## Calculated density, volume per atom and band gap for crystals that contain tellurium

Using the unnamed code and PBE+D4, we determined the density, volume per atom and band gap of 6 crystals that contain tellurium. The table summarizes these results.

```
crystal           density (g/cm³)  volume per atom (Å³)  band gap (eV)
Hg2TeSe (R3m)                 7.8                32.185           0.00
Cd2TeSe (R3m)                 5.7                31.490           0.23
Al2TeSe (R3m)                 4.0                27.367           0.98
Na2Te (P6_3/mmc)              3.5                27.286           1.02
Ga2TeSe (R3m)                 5.4                26.817           0.26
Zn2TeSe (R3m)                 5.5                25.399           0.58
```

In general, a larger band gap went together with a lower density, although not in every case. Against this tendency, the band gap of Zn2TeSe (0.58 eV) exceeded that of Ga2TeSe (0.26 eV), while the density of Zn2TeSe, at 5.5 g/cm³, was higher than that of Ga2TeSe, at 5.4 g/cm³. The extremes of the band gap were 1.02 eV for Na2Te and 0.00 eV for Hg2TeSe.